The following table gathers the density of states near the Fermi level and volume per atom of 9 crystals of space group I4mm that contain arsenic. All values come from calculations with PBEsol, carried out in GPAW.

```
crystal,DOS within 0.2 eV of the Fermi level (states/eV per atom),volume per atom (Å³)
AlWAs,0.153,14.879
GaMoAs,0.223,14.966
KCo2SbAs,0.445,20.514
CaFe2AsP,0.457,14.934
BaFe2AsP,0.582,18.224
BaRh2AsP,0.628,20.126
BaNi2SbAs,0.703,20.851
BaNi2BiAs,0.719,21.614
BaNi2AsP,0.752,18.623
```

In most cases, a crystal with a higher density of states near the Fermi level also has a larger volume per atom, though this should be read as a tendency rather than a strict rule. BaFe2AsP is one case that doesn't fit. Its density of states near the Fermi level of 0.582 states/eV per atom is higher than the 0.445 states/eV per atom of KCo2SbAs. Its volume per atom of 18.224 Å³ is smaller than the 20.514 Å³ of KCo2SbAs. The crystals BaNi2AsP and BaNi2SbAs also go against the tendency. With 0.752 states/eV per atom against 0.703 states/eV per atom, BaNi2AsP has the higher density of states near the Fermi level of the two, but its volume per atom (18.623 Å³) is smaller than the 20.851 Å³ of BaNi2SbAs. Averaging over the 5 crystals that contain barium, we obtain a volume per atom of 19.888 Å³, whereas the rest of the table gives 16.323 Å³. Of the crystals in the table, BaNi2BiAs has the largest volume per atom, 21.614 Å³, and AlWAs the smallest, 14.879 Å³.